## Crystals of space group Pm: mean nearest-neighbour distance and maximum zone-centre phonon frequency without LO shift

This entry gives mean nearest-neighbour distance and maximum zone-centre phonon frequency without LO shift for 10 crystals of space group Pm. The values come from PET-OMat-S calculations in UPET. Mean atomic mass does not depend on the calculations. The formula fixes it.

| crystal | mean nearest-neighbour distance (Å) | max. phonon at Γ, no LO shift (cm⁻¹) | mean atomic mass (u) |
|---|---|---|---|
| Ge5SnN8 | 1.866 | 893 | 42 |
| Hf3Ge3N8 | 1.916 | 850 | 62 |
| Si5Ge3SnC3 | 2.085 | 761 | 43 |
| HfMoCN | 2.099 | 748 | 75 |
| Al2Ga4P3N3 | 2.069 | 660 | 39 |
| YScGa2N4 | 2.022 | 655 | 41 |
| HfV3Si4 | 2.465 | 465 | 55 |
| PdPt2IrSi4 | 2.424 | 415 | 100 |
| Si3Ge3Sn2 | 2.481 | 404 | 67 |
| PdPtSi2 | 2.440 | 395 | 89 |

Ge5SnN8 has the highest maximum zone-centre phonon frequency without LO shift in the table, 893 cm⁻¹. PdPtSi2 has the lowest maximum zone-centre phonon frequency without LO shift, 395 cm⁻¹. Maximum zone-centre phonon frequency without LO shift and mean nearest-neighbour distance tend to move in opposite directions. Where the maximum zone-centre phonon frequency without LO shift is higher, the mean nearest-neighbour distance is mostly smaller.

An example that breaks the trend is Si5Ge3SnC3, whose maximum zone-centre phonon frequency without LO shift of 761 cm⁻¹ is higher than the 655 cm⁻¹ of YScGa2N4, but whose mean nearest-neighbour distance of 2.085 Å is larger than the 2.022 Å of YScGa2N4. Split the table by whether the crystals contain silicon. The 5 that do have a mean maximum zone-centre phonon frequency without LO shift of 488 cm⁻¹. The others average 761 cm⁻¹.